### Calculated longitudinal speed of sound, transverse speed of sound, band gap and Poisson's ratio of crystals of space group C2/m that contain nitrogen

This table covers 12 crystals of space group C2/m that contain nitrogen. For each crystal it gives the longitudinal speed of sound, transverse speed of sound, band gap and Poisson's ratio. The values come from calculations with PBE in the unnamed code.

<table>
<tr><th>crystal</th><th>longitudinal speed of sound (km/s)</th><th>transverse speed of sound (km/s)</th><th>band gap (eV)</th><th>Poisson's ratio</th></tr>
<tr><td>Ti6AlN7</td><td>9.990</td><td>5.965</td><td>0.00</td><td>0.22</td></tr>
<tr><td>YAl5N6</td><td>9.589</td><td>5.703</td><td>1.99</td><td>0.23</td></tr>
<tr><td>Sc4GaN5</td><td>8.799</td><td>5.196</td><td>0.47</td><td>0.23</td></tr>
<tr><td>Sc4AlInN6</td><td>8.569</td><td>5.060</td><td>0.94</td><td>0.23</td></tr>
<tr><td>AlGa6N7</td><td>7.801</td><td>4.657</td><td>0.78</td><td>0.22</td></tr>
<tr><td>WMo3N4</td><td>7.782</td><td>4.571</td><td>0.00</td><td>0.24</td></tr>
<tr><td>Nb3CN2</td><td>7.927</td><td>4.400</td><td>0.00</td><td>0.28</td></tr>
<tr><td>Y6AlN7</td><td>7.308</td><td>4.333</td><td>0.40</td><td>0.23</td></tr>
<tr><td>Hf3Ti2N5</td><td>6.621</td><td>3.870</td><td>0.00</td><td>0.24</td></tr>
<tr><td>ZrHfN2</td><td>6.633</td><td>3.801</td><td>0.00</td><td>0.26</td></tr>
<tr><td>CaMg2AsN</td><td>5.432</td><td>3.025</td><td>0.65</td><td>0.28</td></tr>
<tr><td>Ba2SiN2Cl2</td><td>3.693</td><td>1.887</td><td>2.69</td><td>0.32</td></tr>
</table>

In this table the band gap and the longitudinal speed of sound show no clear relation.